# Results for crystals of space group P2_1/m: density, mean nearest-neighbour distance and formation energy

The density, mean nearest-neighbour distance and formation energy of 8 crystals of space group P2_1/m were computed with the unnamed plane-wave code, using HSE06, and are shown in the following table. One column, the mean atomic mass, comes from the formula rather than from the calculations.

```
crystal	density (g/cm³)	mean nearest-neighbour distance (Å)	formation energy (eV/atom)	mean atomic mass (u)
SrAgBiSe3	6.4	2.8425	-0.94	106.90
AlAg	6.6	2.7046	-0.04	67.43
TiPd	8.3	2.6980	-0.60	77.14
TiPt	13.2	2.6933	-1.05	121.47
Sr2ZnBiP	5.1	2.6492	-0.94	96.11
AlAu	10.9	2.6102	-0.41	111.98
ZrRuSi	7.6	2.5302	-1.04	73.46
Ba2ZnAsN	5.4	2.3566	-0.82	85.79
```

The largest mean nearest-neighbour distance in the table belongs to SrAgBiSe3, at 2.8425 Å. The smallest belongs to Ba2ZnAsN, at 2.3566 Å. Knowing the formation energy of a crystal in this table tells little about its mean nearest-neighbour distance.